# Point defects in crystals that contain niobium: calculated distance to the site's neighbours, density of states near the Fermi level and change in volume per atom

We used Quantum ESPRESSO 7.5 with PBE to calculate the distance to the site's neighbours, density of states near the Fermi level and change in volume per atom of 10 point defects in crystals that contain niobium, and the table summarizes what came out.

```
crystal	crystal structure	defect	mean distance to neighbours (Å)	DOS within 0.4 eV of the Fermi level (states/eV per atom)	change in volume (%)
HfNb3Al2C2	P3m1	12.5% Ga	3.040	0.355	0.002
Ba2TiNbO6	P4/mmm	25% La	2.838	0.277	-0.935
NbRu3	P4/mmm	16.7% Cu, −1.6% biaxial strain in the (001) plane	2.717	0.977	-1.588
TaNbP2	Pmm2	12.5% Hf	2.581	0.267	0.812
ZrNb2C3	P-3m1	16.7% O	2.399	0.345	0.395
Nb2CN	Imm2	25% S	2.393	0.460	5.397
NbN	NiAs type	12.5% P	2.357	0.276	6.442
Nb2W3C2N3	P-6m2	P-doped, cell of 40 atoms	2.345	0.287	2.100
Hf5NbC2N4	P-3m1	20% Zr	2.317	0.304	0.560
TiTaNb4N6	P3m1	16.7% C	2.202	0.370	1.191
```

There is a general tendency for the distance to the site's neighbours to be smaller where the change in volume per atom is larger. A counterexample is Nb2CN with 25% S, whose change in volume per atom (5.397 %) is larger than that of Hf5NbC2N4 with 20% Zr (0.560 %) but whose distance to the site's neighbours (2.393 Å) is larger than the value for Hf5NbC2N4 with 20% Zr (2.317 Å). The largest distance to the site's neighbours in the table belongs to HfNb3Al2C2 with 12.5% Ga, at 3.040 Å, while TiTaNb4N6 with 16.7% C has the smallest, at 2.202 Å. Taken as a group, the 5 crystals that contain nitrogen average 2.323 Å in distance to the site's neighbours, against 2.715 Å for all other entries.